Here we look at 12 point defects in crystals that contain arsenic. For each one the table gives substitution energy, distance to the site's neighbours and change in volume per atom, calculated with PET-OMat-S+D3(BJ) using UPET 0.3.1.

| crystal | crystal structure | defect | substitution energy (eV) | mean distance to neighbours (Å) | change in volume (%) |
|---|---|---|---|---|---|
| OsAs2 | Pnnm | Sb-doped, cell of 24 atoms | 0.50 | 2.59 | 1.6 |
| GaAs | zinc blende | Te-doped, cell of 32 atoms | 0.37 | 2.70 | 2.0 |
| KMgAs | P4/nmm | Al-doped, cell of 24 atoms | 1.05 | 2.59 | -0.5 |
| Al2AsP | R3m | Pb-doped, +0.5% biaxial strain in the (0001) plane, cell of 28 atoms | 1.92 | 2.67 | 1.2 |
| AlGa5Sb2As4 | Cm | Ge-doped, cell of 24 atoms | 0.71 | 2.55 | 0.4 |
| Al2Ga3In3As8 | P3m1 | Si-doped, cell of 48 atoms | 1.03 | 2.43 | -0.1 |
| Al3BSb2As2 | Pmm2 | Ge-doped, cell of 32 atoms | -1.25 | 2.64 | 2.9 |
| GaIn2AsP2 | Cm | Cd-doped, cell of 36 atoms | 0.59 | 2.56 | -0.2 |
| CaZn2As2 | P-3m1 | Mg-doped, cell of 30 atoms | -0.73 | 2.59 | 0.9 |
| Ga2InAs3 | P3m1 | Sn-doped, cell of 36 atoms | 1.36 | 2.69 | 1.2 |
| BAs | zinc blende | S-doped, cell of 32 atoms | 0.48 | 2.00 | -1.1 |
| AlGaIn2SbAs3 | Pm | Zn-doped, cell of 32 atoms | 0.45 | 2.50 | -0.5 |

The change in volume per atom and the distance to the site's neighbours tend to move together. A crystal with a larger change in volume per atom usually has a larger distance to the site's neighbours as well. Not every pair fits. Compare Ge-doped AlGa5Sb2As4 (change in volume per atom 0.4 %, distance to the site's neighbours 2.55 Å) with Al-doped KMgAs (change in volume per atom -0.5 %, distance to the site's neighbours 2.59 Å). The change in volume per atom is larger for Ge-doped AlGa5Sb2As4, and yet the distance to the site's neighbours is smaller. The distance to the site's neighbours is largest for Te-doped GaAs (2.70 Å) and smallest for S-doped BAs (2.00 Å).

Two points apply to the defects. They are neutral, and their energies are for exchange of atoms with the pure elements.